## Computed Grüneisen parameter and band gap for crystals of space group R3m

In this table, 11 crystals of space group R3m appear with their Grüneisen parameter and band gap. None of the numbers were measured. All were calculated with PBEsol in Quantum ESPRESSO. Band gaps calculated with PBEsol are usually smaller than measured ones.

```
crystal,Grüneisen parameter at 300 K,band gap (eV)
HfNbC,1.14,0.0
ZnGeN2,0.90,0.0
CdGeN2,0.89,0.0
AlBSbN,0.85,0.0
HgZnTe2,0.75,0.0
HgCdSe2,0.38,0.0
TiNbC,1.01,0.0
ZnHgS2,0.56,0.3
MgCdS2,0.49,1.8
YScN2,0.74,2.1
RbIO3,1.68,2.4
```

As far as this table goes, Grüneisen parameter does not follow band gap in any clear way. The 3 crystals that contain mercury have a mean Grüneisen parameter of 0.56. For the others, the mean is 0.96. Of all entries, RbIO3 has the largest Grüneisen parameter (1.68) and HgCdSe2 the smallest (0.38).